Density and mean nearest-neighbour distance computed for crystals of four elements

For 21 crystals of four elements we compute the density and mean nearest-neighbour distance with SevenNet-0, using SevenNet 0.13.0, and collect the results in the table below. The formula of each crystal fixes its mean atomic mass, so this column is not a computed result.

```
crystal	structure	density (g/cm³)	mean nearest-neighbour distance (Å)	mean atomic mass (u)
Zr5HfAgAu2	Fmm2	9.893	3.0101	126
Na3CaLuSe4	P-43m	3.587	2.8024	67
AlCuAgPt	F-43m	10.906	2.6896	98
YFeNiPt3	P-6m2	12.823	2.6645	131
LiScZn4Ge4	P4mm	5.471	2.5765	60
Tl2SnPbF6	P4/mmm	6.458	2.5478	85
Al2In3As2P3	Cm	4.262	2.4767	64
CeGaNi2P	I4mm	7.646	2.4449	72
ScPb2BiO6	P4/mmm	8.493	2.2373	76
BaCaSn2O6	Fm-3m	6.018	2.2364	51
K2MnAgF6	Fm-3m	3.614	2.2336	35
TaW2MoC4	Pmm2	13.235	2.2072	87
Sc5AlIn2N8	P2	5.377	2.1978	37
Sr2ZrSnO6	I4/m	5.675	2.1966	48
Na6BiSbO8	P2	4.682	2.1683	37
Y3AlIn2N6	P3m1	5.097	2.1518	51
Y4Ti3NiO12	P-1	5.342	2.0631	37
Li2NbVO6	Fm-3m	3.647	2.0624	25
Cr2GaAuO4	C2/m	7.527	2.0280	54
MgCuW2O8	P2	7.066	1.9143	49
Al2SiGeO7	Cm	3.738	1.7136	24
```

The mean atomic mass and the mean nearest-neighbour distance largely move together: where the mean atomic mass is higher, the mean nearest-neighbour distance is usually larger too. Compare Cr2GaAuO4 with K2MnAgF6. The mean atomic mass of Cr2GaAuO4 is higher (54 u against 35 u), while its mean nearest-neighbour distance is smaller (2.0280 Å against 2.2336 Å). The mean nearest-neighbour distance spans a range from 1.7136 Å for Al2SiGeO7 to 3.0101 Å for Zr5HfAgAu2.